**Mean nearest-neighbour distance and surface energy of films that contain tin**

The table below lists the mean nearest-neighbour distance and surface energy of 10 films that contain tin, all calculated with SevenNet-l3i5 in SevenNet.

```
crystal        crystal structure    film  mean nearest-neighbour distance (Å)  surface energy (J/m²)
Mg2SnS3(010)                Immm   8.2 Å                                2.630                    0.2
Cd2SnF6(100)              I4/mmm   4.0 Å                                2.221                    0.3
HfSnS4(110)               I4_1/a   6.6 Å                                2.512                    0.4
CdSnAs2(110)               I-42d   6.5 Å                                2.639                    0.4
Ag3Sn(100)                  Pmmn   4.9 Å                                2.962                    0.5
WSnO4(110)                I4_1md   4.8 Å                                1.885                    0.6
Cu2AuSn(100)                Ama2   4.4 Å                                2.608                    0.7
NiCuAgSn(100)             Pmn2_1   4.3 Å                                2.582                    0.9
Mn3Sn(0001)             P6_3/mmc   4.3 Å                                2.585                    1.1
CoSn(10-10)               P6/mmm  15.1 Å                                2.577                    1.2
```

We find no clear connection between the surface energy and the mean nearest-neighbour distance of these crystals. Of all the crystals in the table, Ag3Sn(100) has the largest mean nearest-neighbour distance, 2.962 Å, and WSnO4(110) the smallest, 1.885 Å.